## Table of bulk modulus, volume per atom and formation energy for crystals of four elements

For 11 crystals of four elements, the bulk modulus, volume per atom and formation energy given here were calculated with MACE-MPA-0+D3(BJ), using MACE. The mean atomic mass is taken from the formula of each crystal, not from the calculations.

| crystal | mean atomic mass (u) | bulk modulus (GPa) | volume per atom (Å³) | formation energy (eV/atom) |
|---|---|---|---|---|
| Sb2SeSI2 (Pmn2_1) | 101 | 22.6 | 30.92 | −0.53 |
| CsLiNb2O6 (R3) | 42 | 49.1 | 17.64 | −2.58 |
| Zn4Si3GeSb8 (P-4) | 87 | 57.9 | 27.52 | 0.09 |
| Zn4Si3GeAs8 (P-4) | 64 | 76.3 | 21.78 | −0.15 |
| Ga6SbAsP4 (Cm) | 62 | 79.0 | 21.86 | −0.34 |
| AlGaIn3P5 (Pm) | 60 | 80.7 | 23.56 | −0.28 |
| CaCdSn2O6 (R3) | 49 | 134.7 | 13.41 | −2.11 |
| Y2GaInO6 (R3) | 46 | 154.6 | 13.02 | −2.78 |
| Y2Sc3AlN6 (Cm) | 35 | 163.6 | 11.94 | −1.79 |
| Y2Sc9GaN12 (C2/m) | 34 | 191.3 | 11.65 | −1.86 |
| Si2GeSnO8 (Immm) | 31 | 246.2 | 9.41 | −2.31 |

Of all entries, Sb2SeSI2 has the lowest bulk modulus at 22.6 GPa, and Si2GeSnO8 the highest at 246.2 GPa. The bulk modulus and the volume per atom tend to move in opposite directions: a higher bulk modulus usually comes with a smaller volume per atom. Not every pair follows the pattern. For AlGaIn3P5 and CsLiNb2O6, the bulk moduli are 80.7 GPa and 49.1 GPa, so AlGaIn3P5 has the higher bulk modulus, yet the volumes per atom are 23.56 Å³ and 17.64 Å³, and the volume per atom of AlGaIn3P5 is the larger one.

Calculations of this kind do not show whether all of these crystals can be made, and some of them exist only on paper.